Calculated minimum direct gaps of crystals that contain zirconium

Calculated with PBEsol in GPAW 26.7.0, the minimum direct gaps of 20 crystals that contain zirconium are collected in the table below. Before these calculations, all structures were relaxed using PBE. No calculation is behind the mean atomic mass. It is fixed by the formula.

```
crystal                    mean atomic mass (u)  minimum direct gap (eV)
ZrGeO4 (Pmmm)                             37.98                     0.76
LiZrTiBiO6 (Cm)                           45.10                     3.14
ZrHfPb2O6 (I4/m)                          78.01                     2.20
SrZr2PbO6 (Amm2)                          57.33                     3.57
Zr2HfO6 (P-3m1)                           50.77                     3.58
ZrHfSi2O8 (I-4m2)                         37.82                     4.96
Sr2ZrSnO6 (C2/m)                          48.12                     3.67
Ba2ZrO4 (I4/mmm)                          61.41                     3.15
BaCaZr2O6 (Imm2)                          45.59                     3.64
Zr3GeO8 (Amm2)                            39.52                     2.51
ZrHf2SnO8 (P-42m)                         57.91                     3.79
MgZrB2O6 (R-3)                            23.31                     4.24
ZrHfO4 (Pmmn)                             55.62                     4.13
ZrHfO4 (P-4m2)                            55.62                     4.26
ZrSi3O8 (Fmm2)                            25.29                     4.93
BaSrZr2O6 (Pmm2)                          50.34                     3.43
ZrGeO4 (P2_12_12)                         37.98                     2.80
Ca2ZrPbO6 (P4/mmm)                        47.46                     2.08
Mg2ZrSnO6 (P4/mmm)                        35.45                     0.89
CaZrO3 (cubic perovskite)                 35.86                     3.55
```

At the top of the minimum direct gap range sits ZrHfSi2O8 with 4.96 eV. At the bottom is ZrGeO4 (Pmmm) with 0.76 eV. In this set, knowing the minimum direct gap of a crystal says little about its mean atomic mass. The 3 crystals that contain germanium have a mean minimum direct gap of 2.02 eV. The others average 3.48 eV.